### Calculated minimum direct gap and lattice parameter a for crystals of space group Fm-3m that contain oxygen

We look at 16 crystals of space group Fm-3m that contain oxygen in this table. The minimum direct gap and lattice parameter a were calculated with PBEsol, using VASP.

| crystal | minimum direct gap (eV) | a (Å) |
|---|---|---|
| GeAsO3 | 0.783 | 7.73 |
| K2NbVO6 | 0.550 | 7.77 |
| SnAsO3 | 0.988 | 7.87 |
| Ca2TiSnO6 | 3.203 | 7.87 |
| Sr2MgWO6 | 2.917 | 7.90 |
| Sr2AlBiO6 | 0.252 | 7.95 |
| Ba2TaAlO6 | 3.568 | 7.97 |
| K2WSnO6 | 2.876 | 7.98 |
| La2ZnSnO6 | 1.958 | 8.00 |
| Ba2MgWO6 | 2.923 | 8.07 |
| Ca2ZrSnO6 | 3.703 | 8.12 |
| K2NbBiO6 | 0.492 | 8.15 |
| KLaHf2O6 | 2.852 | 8.17 |
| HfSnPb2O6 | 2.538 | 8.18 |
| SrPb2TeO6 | 2.166 | 8.46 |
| Sr2LaNbO6 | 3.101 | 8.56 |

In this table, the lattice parameter a and the minimum direct gap show no clear relation. The largest lattice parameter a belongs to Sr2LaNbO6 (8.56 Å). The smallest lattice parameter a belongs to GeAsO3 (7.73 Å).